Computed transverse speed of sound, band gap, Young's modulus and Poisson's ratio for a set of crystals of space group P-3m1 that contain bismuth

Using the unnamed code with PBEsol, I calculated the transverse speed of sound, band gap, Young's modulus and Poisson's ratio of 6 crystals of space group P-3m1 that contain bismuth, and these are the values.

```
crystal     transverse speed of sound (km/s)  band gap (eV)  Young's modulus (GPa)  Poisson's ratio
AgPtBi2                                1.392            0.0                   66.8           0.3725
Ni2SnBi                                2.167            0.0                  128.9           0.3158
Ba2Ag2BiAs                             1.903            0.0                   66.2           0.2550
BaSrLi2Bi2                             1.989            0.3                   56.7           0.1908
Bi2Se3                                 1.300            0.4                   32.7           0.2952
CaMg2Bi2                               2.046            0.5                   59.2           0.2401
```

The band gap and the Young's modulus tend to run against each other: a larger band gap mostly comes with a lower Young's modulus. Compared with BaSrLi2Bi2, CaMg2Bi2 has a larger band gap (0.5 eV against 0.3 eV) and still a Young's modulus that is higher (59.2 GPa against 56.7 GPa).